For 8 crystals that contain magnesium, band gaps were calculated with HSE06, using VASP 6.6.1. The results are collected below. The geometries come from a prior relaxation with PBE. Mean atomic mass follows from the formula alone and is not a result of the calculations.

| crystal | structure | band gap (eV) | mean atomic mass (u) |
|---|---|---|---|
| CsMgI3 | P6_3/mmc | 4.2 | 107.58 |
| MgZnCdTe3 | P3m1 | 1.7 | 97.48 |
| MgSnPb4S6 | P2/m | 0.5 | 97.01 |
| BaMg2Sb2 | P-3m1 | 1.4 | 85.89 |
| MgSnAs2 | I-42d | 1.1 | 73.21 |
| Mg3ZnSe4 | Cmmm | 1.3 | 56.77 |
| KMg2Zn2AsO3 | Amm2 | 1.4 | 37.93 |
| MgF2 | rutile | 9.2 | 20.77 |

MgF2 has the largest band gap in the table (9.2 eV), and MgSnPb4S6 has the smallest band gap (0.5 eV). The table shows no clear relation between band gap and mean atomic mass.

The calculations say nothing about whether all of these crystals can be prepared. A number of them are purely hypothetical so far.